Results for crystals that contain phosphorus: lattice thermal conductivity at 300 K, formation energy and minimum direct gap

Below are the lattice thermal conductivity at 300 K, formation energy and minimum direct gap of 9 crystals that contain phosphorus. All values were calculated at the PBEsol level with the unnamed plane-wave code.

| crystal | lattice thermal conductivity at 300 K (W/(m K)) | formation energy (eV/atom) | minimum direct gap (eV) |
|---|---|---|---|
| YPO4 (I4_1/amd) | 15.7 | -3.12 | 6.07 |
| LuPO4 (I4_1/amd) | 14.4 | -3.07 | 5.98 |
| ScPO4 (I4_1/amd) | 16.1 | -3.00 | 4.97 |
| InPO4 (I4_1/amd) | 6.7 | -2.04 | 3.11 |
| GaIn5P6 (P3m1) | 35.2 | -0.22 | 0.44 |
| InP (zinc blende) | 66.6 | -0.21 | 0.57 |
| ZnSnP2 (I-42d) | 39.0 | -0.19 | 0.80 |
| CuP2 (P2_1/c) | 4.1 | -0.16 | 0.79 |
| AgP2 (P2_1/c) | 1.4 | -0.04 | 0.63 |

- The minimum direct gap ranges from 0.44 eV for GaIn5P6 to 6.07 eV for YPO4.
- As a rule, though not without exceptions, a larger minimum direct gap goes together with a lower formation energy in this table.
- This does not hold for CuP2 and GaIn5P6. Although the minimum direct gap of CuP2 is larger (0.79 eV compared with 0.44 eV), its formation energy is higher (-0.16 eV/atom compared with -0.22 eV/atom).
- Of the crystals listed, 4 contain oxygen. Their mean minimum direct gap is 5.03 eV, while the others have a mean of 0.65 eV.